# Table of density, formation energy and volume per atom for crystals of space group C222

Ran 9 crystals of space group C222 in SevenNet 0.13.0 with SevenNet-l3i5. The table lists the resulting density, formation energy and volume per atom.

```
crystal,density (g/cm³),formation energy (eV/atom),volume per atom (Å³)
In8CdAu,7.65,-0.065,26.65
ZrHf2TaSi8,7.48,-0.537,15.79
TiSi2O6,2.30,-2.856,16.02
ZnBe2Br6,2.92,-0.980,35.58
AuSn8Sb,7.47,0.003,28.18
AlPd2Ge,8.25,-0.490,15.73
ZnBe2Cl6,1.90,-1.275,28.74
Ti3VSi8,4.20,-0.553,13.81
ZnBe2F6,2.36,-2.956,15.41
```

AuSn8Sb has the highest formation energy in the table, 0.003 eV/atom. ZnBe2F6 has the lowest, -2.956 eV/atom. Most crystals here follow one pattern. The higher the density, the higher the formation energy. A few break it. Not all pairs follow. For AlPd2Ge, density is 8.25 g/cm³ and formation energy is -0.490 eV/atom. For AuSn8Sb, density is 7.47 g/cm³ and formation energy is 0.003 eV/atom. So the higher density comes with the lower formation energy here. Split the table. The 3 crystals that contain beryllium have a mean formation energy of -1.737 eV/atom. The remaining ones have -0.750 eV/atom.